For 8 crystals of space group C2/m, we calculated the volume per atom and net spin moment per atom with PBE+U, using VASP. The results are collected in the following table. Unlike the other columns, the mean atomic mass is simply worked out from the formula.

| crystal | mean atomic mass (u) | volume per atom (Å³) | net moment per atom (μB) |
|---|---|---|---|
| V2CrFeO8 | 28 | 12.57 | 0.2 |
| VMn5Ni2O12 | 32 | 10.29 | 1.2 |
| VMn4FeO8 | 32 | 11.96 | 0.3 |
| SrZrV2O8 | 34 | 16.23 | 0.0 |
| V3Cd2O8 | 39 | 12.38 | 0.2 |
| NaHf2NiF11 | 43 | 14.29 | 0.1 |
| Mn2Ag2TeO6 | 50 | 15.54 | 0.0 |
| Hf2FeAuF11 | 55 | 15.51 | 0.3 |

The largest volume per atom in the table belongs to SrZrV2O8, with 16.23 Å³, and the smallest to VMn5Ni2O12, with 10.29 Å³. In most cases, the crystal with the larger volume per atom has the smaller net spin moment per atom. This does not hold for Hf2FeAuF11 and V2CrFeO8. The volume per atom of Hf2FeAuF11 is larger (15.51 Å³ against 12.57 Å³), but its net spin moment per atom of 0.3 μB is larger than the 0.2 μB of V2CrFeO8. Among the entries, 5 crystals contain vanadium. Their volume per atom averages 12.69 Å³, and that of the other crystals 15.11 Å³.